Table: surface energy and mean nearest-neighbour distance for films with (001) faces

Below are 8 films with (001) faces with their surface energy and mean nearest-neighbour distance, as calculated in MACE 0.3.16 with MACE-MPA-0.

```
crystal	crystal structure	film	surface energy (J/m²)	mean nearest-neighbour distance (Å)
K2SnTe3(001)	Cmce	8.8 Å	0.13	3.03
Sr5TeSe4(001)	I4/m	9.4 Å	0.32	3.13
LiCoAs(001)	P4/nmm	12.3 Å	0.39	2.48
AlAu(001)	Pnma	9.4 Å	1.00	2.59
FePdSi2(001)	P2_1	14.0 Å	1.47	2.34
HfO2(001)	rutile	11.2 Å	1.95	2.02
CoB(001)	Pnma	7.8 Å	2.58	1.93
Ni(001)	fcc	10.4 Å	3.28	2.47
```

On the whole, the mean nearest-neighbour distance and the surface energy move in opposite directions: a larger mean nearest-neighbour distance tends to come with a lower surface energy. Ni(001) and HfO2(001) do not follow this. The mean nearest-neighbour distance of Ni(001) is larger (2.47 Å versus 2.02 Å), but its surface energy of 3.28 J/m² is higher than the 1.95 J/m² of HfO2(001).

Of all crystals in the table, Ni(001) has the highest surface energy (3.28 J/m²) and K2SnTe3(001) the lowest surface energy (0.13 J/m²). For LiCoAs(001) and Ni(001) the mean nearest-neighbour distance is nearly the same (2.48 Å vs. 2.47 Å), but the surface energy differs noticeably (0.39 J/m² vs. 3.28 J/m²).